# Mean nearest-neighbour distance, Young's modulus, bulk modulus and transverse speed of sound of crystals of two elements

We calculated mean nearest-neighbour distance, Young's modulus, bulk modulus and transverse speed of sound for 17 crystals of two elements with PBEsol, using VASP. The table gives the results.

| crystal | structure | mean nearest-neighbour distance (Å) | Young's modulus (GPa) | bulk modulus (GPa) | transverse speed of sound (km/s) |
|---|---|---|---|---|---|
| ZrC | rock salt | 2.336 | 414.6 | 237 | 5.051 |
| Ag2Te | Cmce | 2.841 | 32.3 | 68 | 1.165 |
| Nb7Au | Im-3m | 2.819 | 195.5 | 195 | 2.683 |
| ZnSe | rock salt | 2.638 | 100.4 | 83 | 2.427 |
| Ni4Re | I4/m | 2.483 | 329.1 | 275 | 3.165 |
| V3S2 | R32 | 2.261 | 119.2 | 167 | 2.880 |
| Si3Ge5 | P-43m | 2.408 | 134.5 | 78 | 3.593 |
| W3Si | Pm-3n | 2.524 | 384.9 | 299 | 3.029 |
| GeO2 | I-42d | 1.754 | 42.0 | 27 | 2.175 |
| CoAg2 | fluorite | 2.554 | 28.7 | 98 | 1.053 |
| Cd2C | antifluorite | 2.509 | 102.9 | 100 | 2.188 |
| AuSn | Cmmm | 2.985 | 15.1 | 91 | 0.644 |
| Pd7Sb | Fm-3m | 2.777 | 123.5 | 193 | 1.932 |
| Lu2O3 | P-3m1 | 2.215 | 134.6 | 163 | 2.168 |
| RhIr3 | Cu3Au type | 2.700 | 560.9 | 369 | 3.332 |
| NbW3 | Fm-3m | 2.753 | 340.3 | 290 | 2.798 |
| AgMo | P2_1/m | 2.629 | 178.8 | 179 | 2.517 |

- The bulk modulus is highest for RhIr3, at 369 GPa, and lowest for GeO2, at 27 GPa.
- Where the bulk modulus is higher, the Young's modulus is mostly higher as well.
- The trend does not hold for CoAg2 and Si3Ge5. With 98 GPa against 78 GPa, the bulk modulus of CoAg2 is higher, while its Young's modulus, 28.7 GPa against 134.5 GPa, is lower.